**Lattice parameter a, elastic constant C13 and elastic constant C44 calculated for crystals of space group P-6m2**

We report here the lattice parameter a, elastic constant C13 and elastic constant C44 of 7 crystals of space group P-6m2, as calculated at the rigid-ion Morse level in LAMMPS 22 Jul 2025.

| crystal | a (Å) | C13 (GPa) | C44 (GPa) |
|---|---|---|---|
| Sc2ZnGeO6 | 3.37 | 108.05 | 71.73 |
| ZnAl2SnO6 | 3.27 | 104.44 | 36.20 |
| Sc2ZnSnO6 | 3.46 | 94.78 | 55.69 |
| Sc2CoSnO6 | 3.46 | 91.46 | 54.23 |
| CaZnO2 | 3.83 | 50.82 | 50.82 |
| SrCaO2 | 3.39 | 46.23 | 43.31 |
| BaCaO2 | 3.48 | 41.95 | 32.35 |

- Of the crystals considered, Sc2ZnGeO6 has the highest elastic constant C13, at 108.05 GPa, whereas BaCaO2, at 41.95 GPa, has the lowest.
- Crystals with a higher elastic constant C13 generally have a smaller lattice parameter a.
- This tendency is not without exceptions. Sc2ZnSnO6 has a higher elastic constant C13 than SrCaO2 (94.78 GPa against 46.23 GPa), yet its lattice parameter a is larger (3.46 Å against 3.39 Å).
- Of the crystals in the table, 3 contain calcium. Their mean elastic constant C13 is 46.33 GPa, whereas the remaining crystals average 99.68 GPa.